The table below lists the gap between filled and empty levels, defect formation energy and outward shift of the neighbours of 6 point defects in crystals that contain selenium, all calculated with PBEsol in VASP.

```
crystal,crystal structure,defect,gap between filled and empty levels (eV),defect formation energy (eV),mean outward shift of neighbours (Å)
SnPbSe2,P4/mmm,"Se-on-Pb antisite, cell of 32 atoms",0.00,2.354,-0.073
Pt2TeSe3,–,"Se vacancy (site 2 of 3), sheet, cell of 23 atoms",0.00,1.722,0.079
CaSeO4,I4_1/a,"O vacancy, cell of 23 atoms",2.89,1.108,-0.111
SnSeS,Imma,"Se-on-S antisite, cell of 24 atoms",0.23,0.154,0.017
Cd2TeSe,P-4m2,"Se-on-Te antisite, cell of 32 atoms",0.38,-0.379,-0.130
Cd6Te3Se2S,P3m1,"Se-on-Te antisite (site 3 of 3), cell of 36 atoms",0.07,-0.440,-0.131
```

As a general trend, a crystal with a larger outward shift of the neighbours tends to have a higher defect formation energy too. The trend does not hold for the Se vacancy in Pt2TeSe3 and the Se-on-Pb antisite in SnPbSe2. Although the outward shift of the neighbours of the Se vacancy in Pt2TeSe3 is larger (0.079 Å against -0.073 Å), its defect formation energy of 1.722 eV is lower than the 2.354 eV of the Se-on-Pb antisite in SnPbSe2. The outward shift of the neighbours ranges from -0.131 Å for the Se-on-Te antisite in Cd6Te3Se2S up to 0.079 Å for the Se vacancy in Pt2TeSe3.